LAMMPS 22 Jul 2025 calculations with rigid-ion Morse supplied the density and volume per atom of the 10 crystals that contain gadolinium tabulated below. Being fixed by the formula, the mean atomic mass is listed for reference and was not calculated.

```
crystal	density (g/cm³)	volume per atom (Å³)	mean atomic mass (u)
Gd2O3 (P6/mmm)	6.1	19.70	72.5
Gd2O3 (Ia-3)	7.6	15.76	72.5
Gd2O3 (R-3c)	7.9	15.32	72.5
Gd2O3 (P-3m1)	8.1	14.87	72.5
Gd2O3 (C2/m)	8.1	14.79	72.5
Gd2Sn2O7 (Fd-3m)	7.5	13.43	60.4
GdScO3 (P-3m1)	6.3	13.14	50.0
GdScO3 (Pnma)	6.5	12.70	50.0
GdAlO3 (cubic perovskite)	7.1	10.79	46.4
GdAlO3 (R-3c)	7.2	10.74	46.4
```

Of the crystals listed, Gd2O3 (P6/mmm) has the largest volume per atom, 19.70 Å³, and GdAlO3 (R-3c) the smallest, 10.74 Å³. Crystals with a higher mean atomic mass tend to have a larger volume per atom as well.